Point defects in crystals that contain tungsten compared by distance to the site's neighbours, change in volume per atom and density of states near the Fermi level

The table lists the distance to the site's neighbours, change in volume per atom and density of states near the Fermi level of 11 point defects in crystals that contain tungsten, calculated with PBE in VASP.

```
crystal	crystal structure	defect	mean distance to neighbours (Å)	change in volume (%)	DOS within 0.4 eV of the Fermi level (states/eV per atom)
NbVW2	P2/m	25% Re	2.73	-1.17	0.6
HfW2	cubic Laves	V-doped, cell of 24 atoms	3.17	-1.14	0.5
TaWMo2	P2/m	25% Ti	2.78	-0.12	0.6
WMoN2	P-6m2	12.5% O, +1% biaxial strain in the (0001) plane	2.35	2.58	0.5
TaWN2	P-6m2	12.5% O	2.30	1.46	0.4
WSiC2	P3m1	Al-doped, cell of 32 atoms	2.01	1.00	0.4
W2MoSi6	Immm	8.33% Ge	2.66	1.06	0.1
Ta2W2Mo	I4mm	10% Nb, +3% biaxial strain in the (001) plane	3.02	0.02	0.6
Nb2WCN2	P3m1	P-doped, cell of 24 atoms	2.34	3.44	0.2
VCo2WSi2	Pmc2_1	25% Ni	2.60	0.46	0.8
Nb2W3Mo2	Fmm2	12.5% Ta	2.77	0.43	0.6
```

At 3.44 %, the change in volume per atom of P-doped Nb2WCN2 is the largest in the table. That of NbVW2 with 25% Re, -1.17 %, is the smallest. Where the distance to the site's neighbours is larger, the change in volume per atom is mostly smaller. Compare WMoN2 with 12.5% O with Al-doped WSiC2: the distance to the site's neighbours is 2.35 Å and 2.01 Å respectively, so WMoN2 with 12.5% O has the larger distance to the site's neighbours, yet its change in volume per atom is larger (2.58 % against 1.00 %).